### Density of states near the Fermi level and surface energy of films with (001) faces

Listed here are 13 films with (001) faces with their density of states near the Fermi level and surface energy. The values come from calculations with PBEsol, run in the unnamed plane-wave code.

\begin{tabular}{lrrrr}
\hline
crystal & crystal structure & film & DOS within 0.2 eV of the Fermi level (states/eV per atom) & surface energy (J/m²) \\
\hline
Ta8Au(001) & I4/mmm & 3.4 Å & 1.442 & 2.886 \\
TiW(001) & P2\_1/m & 10.3 Å & 1.403 & 2.527 \\
AlPd8(001) & I4/mmm & 7.7 Å & 1.183 & 1.928 \\
CaRu4Sn6(001) & I-42m & 9.8 Å & 0.799 & 1.537 \\
IrO2(001) & Pa-3 & 12.2 Å & 0.755 & 2.049 \\
ZrVP(001) & Pnma & 11.7 Å & 0.745 & 2.531 \\
CrAl(001) & P4/nmm & 11.6 Å & 0.517 & 1.321 \\
ZrN(001) & rock salt & 9.1 Å & 0.441 & 1.667 \\
HfTa2Si6(001) & C222 & 19.9 Å & 0.420 & 2.629 \\
Cu2AgSn(001) & Cmcm & 11.0 Å & 0.348 & 0.966 \\
HfTa2C3(001) & I4/mmm & 20.2 Å & 0.328 & 1.877 \\
Hf3CN2(001) & Immm & 19.3 Å & 0.304 & 2.795 \\
TiC(001) & rock salt & 6.4 Å & 0.195 & 1.952 \\
\hline
\end{tabular}

No clear relation between surface energy and density of states near the Fermi level appears in this table. Split by whether they contain carbon, the crystals give mean densities of states near the Fermi level of 0.276 states/eV per atom for the 3 that do and 0.805 states/eV per atom for the others. The density of states near the Fermi level ranges from 0.195 states/eV per atom for TiC(001) to 1.442 states/eV per atom for Ta8Au(001).